## Computed band gaps of crystals that contain aluminium

LDA calculations in VASP supplied the band gaps of the 10 crystals that contain aluminium in the following table. No relaxation was performed at this stage. The structures had already been relaxed with r2SCAN+D3(BJ). Unlike the other quantities, the mean atomic mass requires no calculation beyond the formula.

```
crystal       structure  band gap (eV)  mean atomic mass (u)
AlB3PN3            Pmm2           1.46                  16.6
ScAl2B3N6         P-6m2           0.00                  17.9
Al4PN3             P3m1           0.00                  22.6
Al2InB3N6         P-6m2           0.00                  23.8
AlB3SbN3           Pmm2           0.00                  27.9
AlCl3              C2/m           4.98                  33.3
AlGa2BP4           Pmm2           0.94                  37.6
AlGa2BAs4          Pmm2           0.31                  59.6
Al6Ga2Te3Se5         Pm           0.83                  67.4
Al2TeSe2           R-3m           0.00                  67.9
```

Ordering the crystals by band gap does not bring the mean atomic mass into any recognisable order.